## Volume per atom, formation energy and density of crystals that contain boron

VASP was used to calculate volume per atom, formation energy and density at the PBEsol level for 12 crystals that contain boron, and the table reports the values obtained. Unlike the other quantities, the mean atomic mass requires no calculation of the crystal. It is fixed by the formula.

```
crystal	mean atomic mass (u)	volume per atom (Å³)	formation energy (eV/atom)	density (g/cm³)
In2BAs2P (I-4m2)	70	21.868	0.11	5.3
ScBAs2 (P3m1)	51	17.850	-0.07	4.8
B4Sb3As (P-43m)	60	16.800	0.31	6.0
CaGeBC (P4/nmm)	34	14.826	0.24	3.8
B2SbP (R3m)	44	14.667	0.13	4.9
NaPt3B (P6/mmm)	124	14.582	-0.41	14.1
AuSiB (P6_3/mmc)	79	13.677	0.46	9.5
BP (R-3m)	21	11.598	-0.34	3.0
YInB2N4 (R3m)	35	11.109	0.21	5.3
Al7BN8 (P3m1)	19	9.933	-1.37	3.3
CrAlB3 (Cm)	22	8.946	-0.12	4.1
TaNbB2O8 (Pmma)	35	8.842	-2.77	6.6
```

The largest value of density is found for NaPt3B, the smallest for BP. The two values are 14.1 g/cm³ and 3.0 g/cm³. In general, where the mean atomic mass is higher, the density is higher too. In2BAs2P and TaNbB2O8 deviate from this tendency. In2BAs2P has the higher mean atomic mass of the two (70 u against 35 u), yet its density is lower than that of TaNbB2O8 (5.3 g/cm³ against 6.6 g/cm³). The volume per atom is 21.868 Å³ for In2BAs2P and 8.842 Å³ for TaNbB2O8. This difference accounts for the lower density of In2BAs2P, despite its heavier atoms, because density equals mean atomic mass over volume per atom. The comparison of ScBAs2 with YInB2N4 gives a further deviation. Although the mean atomic mass of ScBAs2 is higher (51 u against 35 u), the density of ScBAs2 is lower (4.8 g/cm³ against 5.3 g/cm³). The lower density of ScBAs2, relative to YInB2N4, is explained by volume alone. Its atoms occupy 17.850 Å³ each against 11.109 Å³, which more than compensates for their higher mass.